The table lists 12 crystals of space group R3m. For each, it gives the volume per atom, formation energy and longitudinal speed of sound. All values were calculated with PET-OMAD-S in UPET.

| crystal | volume per atom (Å³) | formation energy (eV/atom) | longitudinal speed of sound (km/s) |
|---|---|---|---|
| Zn2Cd2Te3Se | 29.5 | −0.43 | 3.486 |
| Mg3BeSeS3 | 21.2 | −1.19 | 5.699 |
| HfNbSiC | 14.5 | −0.67 | 5.240 |
| PtSn3SeS7 | 22.8 | −0.43 | 3.638 |
| Hf3CN | 14.1 | −1.25 | 4.867 |
| Ga3B2P5 | 16.5 | −0.19 | 6.831 |
| Al4TeSeC2 | 17.8 | −0.10 | 5.542 |
| Li3NbTeS3 | 28.4 | −1.00 | 2.611 |
| GeS | 19.5 | −0.29 | 4.561 |
| Nb3WMo3 | 16.7 | 0.33 | 4.859 |
| ZnAl4As4S | 22.2 | −0.50 | 5.512 |
| Si7C3 | 13.4 | 0.17 | 8.531 |

A higher longitudinal speed of sound mostly goes with a smaller volume per atom. The link is not strict. Not every pair fits. Mg3BeSeS3 has the higher longitudinal speed of sound, 5.699 km/s compared with 4.867 km/s for Hf3CN. Its volume per atom, 21.2 Å³, is larger than the 14.1 Å³ of Hf3CN. A further exception follows. For ZnAl4As4S, the longitudinal speed of sound is 5.512 km/s. For Nb3WMo3, it is 4.859 km/s. So ZnAl4As4S has the higher longitudinal speed of sound. But the volume per atom of ZnAl4As4S is larger, at 22.2 Å³ against 16.7 Å³ for Nb3WMo3.